For 10 crystals that contain germanium, we calculated volume per atom and elastic constant C12 with PBE, using VASP. The results are given in the following table.

<table>
<tr><th>crystal</th><th>structure</th><th>volume per atom (Å³)</th><th>C12 (GPa)</th></tr>
<tr><td>MgZnSiGeO6</td><td>R3</td><td>9.7</td><td>136</td></tr>
<tr><td>CaMgGe</td><td>half-Heusler</td><td>26.1</td><td>16</td></tr>
<tr><td>SrGeN2</td><td>P4/nmm</td><td>14.4</td><td>159</td></tr>
<tr><td>Sr2HfGeO6</td><td>Fm-3m</td><td>12.7</td><td>101</td></tr>
<tr><td>GeSn</td><td>wurtzite</td><td>29.9</td><td>29</td></tr>
<tr><td>Ru4SiGe3</td><td>R3</td><td>14.3</td><td>124</td></tr>
<tr><td>La3AlGe</td><td>Pm-3m</td><td>37.5</td><td>10</td></tr>
<tr><td>GeSiO3</td><td>cubic perovskite</td><td>9.4</td><td>172</td></tr>
<tr><td>TiGe2SnO6</td><td>R3m</td><td>13.4</td><td>120</td></tr>
<tr><td>TiGe2SnO6</td><td>P4/mmm</td><td>12.6</td><td>134</td></tr>
</table>

The highest elastic constant C12 in the table belongs to GeSiO3, at 172 GPa, and the lowest to La3AlGe, at 10 GPa. The volume per atom and the elastic constant C12 tend to move in opposite directions: a larger volume per atom usually comes with a lower elastic constant C12. Not every pair follows the rule. For SrGeN2 the volume per atom is 14.4 Å³ and for Sr2HfGeO6 it is 12.7 Å³, yet the elastic constant C12 of SrGeN2 (159 GPa) is higher than that of Sr2HfGeO6 (101 GPa). If the table is split into the 5 crystals that contain oxygen and the remainder, the mean elastic constant C12 is 133 GPa in the first group and 68 GPa in the second.

Calculations of this kind do not show whether all of these crystals can be made, and some of them exist only on paper.